## Computed defect formation energy, outward shift of the neighbours and maximum gap near the Fermi level for chlorine vacancies in crystals that contain chlorine

The defect formation energy, outward shift of the neighbours and maximum gap near the Fermi level of 10 chlorine vacancies in crystals that contain chlorine fill the table below. None of these numbers is measured. VASP 6.6.1 computes them all with PBE.

| crystal | crystal structure | defect | defect formation energy (eV) | mean outward shift of neighbours (Å) | max. gap near the Fermi level (eV) |
|---|---|---|---|---|---|
| KAuCl4 | P2_1/c | Cl vacancy (site 2 of 4), cell of 23 atoms | 1.4 | 0.00 | 2.25 |
| AlCl3 | R-3c | Cl vacancy, cell of 31 atoms | 3.5 | 0.22 | 3.01 |
| NaAg3Br2Cl2 | P4mm | Cl vacancy (next to 5 Ag and 1 Na), cell of 31 atoms | 2.0 | -0.56 | 1.00 |
| CsRbCl2O6 | R3m | Cl vacancy (site 2 of 2), cell of 29 atoms | 1.3 | -0.48 | 2.56 |
| AgCl | rock salt | Cl vacancy, cell of 31 atoms | 0.6 | -0.74 | 1.34 |
| KCl | rock salt | Cl vacancy, cell of 31 atoms | 4.5 | 0.03 | 4.10 |
| TlCl | rock salt | Cl vacancy, cell of 31 atoms | 3.1 | -0.07 | 1.83 |
| Mg2PCl | P3m1 | Cl vacancy, cell of 35 atoms | 4.1 | -0.22 | 0.56 |
| CsK3Cl4 | Pm-3m | Cl vacancy (next to 6 K), cell of 31 atoms | 4.4 | 0.09 | 3.69 |
| Ca3PCl3 | Pm-3m | Cl vacancy, cell of 27 atoms | 4.4 | 0.00 | 1.16 |

No crystal here has an outward shift of the neighbours above that of the Cl vacancy in AlCl3, 0.22 Å, and none falls below that of the Cl vacancy in AgCl, -0.74 Å. Where the outward shift of the neighbours is larger, the defect formation energy tends to be higher too. The trend does not hold for the Cl vacancy in KAuCl4 and the Cl vacancy in Mg2PCl. The outward shift of the neighbours of the Cl vacancy in KAuCl4 (0.00 Å) exceeds that of the Cl vacancy in Mg2PCl (-0.22 Å), while the defect formation energy of the Cl vacancy in KAuCl4 (1.4 eV) is lower than the 4.1 eV of the Cl vacancy in Mg2PCl. On average, the outward shift of the neighbours comes to 0.04 Å for the 3 crystals that contain potassium and to -0.26 Å for the rest.

All defects here carry no charge, and their energies assume that atoms are exchanged with the pure elements.